Scope: 8 crystals that contain magnesium. Quantities: mean nearest-neighbour distance and band gap. Method: PBEsol, run in VASP. Mean atomic mass is derived from the formula, not from the calculations.

| crystal | mean atomic mass (u) | mean nearest-neighbour distance (Å) | band gap (eV) |
|---|---|---|---|
| MgSnO3 (R3c) | 38.20 | 2.0398 | 2.40 |
| MgSnO2 (Pmn2_1) | 43.75 | 2.0390 | 0.99 |
| Li2MgNb2O7 (I4/mmm) | 28.00 | 2.0107 | 1.49 |
| MgNiSb (half-Heusler) | 68.25 | 2.6040 | 0.00 |
| MgCdTe2 (P-3m1) | 97.98 | 2.9765 | 0.00 |
| MgCo4NiO8 (F-43m) | 31.91 | 1.9033 | 0.00 |
| MgZn2O3 (P-3m1) | 33.84 | 2.1185 | 1.83 |
| Mg6InCd (P-6m2) | 46.63 | 3.0940 | 0.00 |

The extremes of mean nearest-neighbour distance are 3.0940 Å for Mg6InCd and 1.9033 Å for MgCo4NiO8. Crystals with a higher mean atomic mass mostly have a larger mean nearest-neighbour distance as well. The tendency does not hold for MgSnO2 and MgZn2O3. Although MgSnO2 has the higher mean atomic mass, 43.75 u against 33.84 u, its mean nearest-neighbour distance of 2.0390 Å is smaller than the 2.1185 Å of MgZn2O3.